### Summary of computed formation energy, lattice parameter a and density for crystals of space group P6/mmm that contain silver

The following table contains the calculated formation energy, lattice parameter a and density for 6 crystals of space group P6/mmm that contain silver. All values were obtained with r2SCAN in the unnamed code.

```
crystal   formation energy (eV/atom)  a (Å)  density (g/cm³)
LaAg3B2                        0.427  5.896            8.349
LaAg2                         -0.294  4.799            7.944
SrGa2Ag3                      -0.235  5.789            7.308
ThLaAg4                       -0.208  4.856            9.373
In2Ni3Ag                       0.045  5.174            8.523
ThAg2                         -0.162  4.872           10.835
```

In most cases, a larger lattice parameter a was accompanied by a higher formation energy. Compared with ThAg2, SrGa2Ag3 had a larger lattice parameter a (5.789 Å against 4.872 Å) but a lower formation energy (-0.235 eV/atom against -0.162 eV/atom), contrary to the trend. The lattice parameter a ranged from 4.799 Å for LaAg2 to 5.896 Å for LaAg3B2.